Below are 8 crystals of space group Immm that contain nitrogen. Their lattice parameter b and volume per atom come from PBEsol calculations carried out in Quantum ESPRESSO 7.5.

| crystal | b (Å) | volume per atom (Å³) |
|---|---|---|
| Y2Sc3N5 | 4.6542 | 12.424 |
| ScIn2N3 | 4.6323 | 12.085 |
| Ti4VN5 | 4.1810 | 9.118 |
| HfNb4N5 | 4.3617 | 10.695 |
| ScGa2N3 | 4.4082 | 10.057 |
| Hf2NbN3 | 4.4441 | 11.096 |
| ScAl2N3 | 4.2873 | 9.348 |
| Zr4HfN5 | 4.5386 | 11.704 |

Of all entries, Y2Sc3N5 has the largest volume per atom (12.424 Å³) and Ti4VN5 has the smallest (9.118 Å³). Crystals with a larger volume per atom mostly have a larger lattice parameter b as well. The tendency does not hold for HfNb4N5 and ScGa2N3. Although HfNb4N5 has the larger volume per atom, 10.695 Å³ compared with 10.057 Å³, its lattice parameter b of 4.3617 Å is smaller than the 4.4082 Å of ScGa2N3. Along ScAl2N3 9.348 Å³, ScGa2N3 10.057 Å³, ScIn2N3 12.085 Å³, where one element is replaced by the next in its group, the volume per atom grows step by step.